## Fluorine-doped crystals, with computed change in volume per atom, density of states near the Fermi level and distance to the site's neighbours

For 6 fluorine-doped crystals, the change in volume per atom, density of states near the Fermi level and distance to the site's neighbours were calculated with PBEsol, using GPAW 26.7.0, and the results are collected in the following table.

```
crystal,crystal structure,defect,change in volume (%),DOS within 0.4 eV of the Fermi level (states/eV per atom),mean distance to neighbours (Å)
TiH2,fluorite,"F-doped, cell of 24 atoms",4.213,0.526,2.0075
ZrGaH3,Cmcm,"F-doped, cell of 30 atoms",2.965,0.202,2.1854
LuH2,fluorite,"F-doped, cell of 24 atoms",2.109,0.207,2.2346
Hf2HC,R-3m,"F-doped, cell of 28 atoms",0.079,0.444,2.3514
HfWC,P3m1,"F-doped, cell of 27 atoms",1.275,0.477,2.3645
K2TiCuS4,P-6m2,"F-doped, cell of 32 atoms",1.092,0.403,3.0743
```

Crystals with a larger change in volume per atom are generally found to have a smaller distance to the site's neighbours, although the trend is not followed in every case. An exception to this is found in F-doped HfWC and F-doped Hf2HC. The change in volume per atom of F-doped HfWC is larger (1.275 % against 0.079 %), yet its distance to the site's neighbours is larger, at 2.3645 Å compared with 2.3514 Å.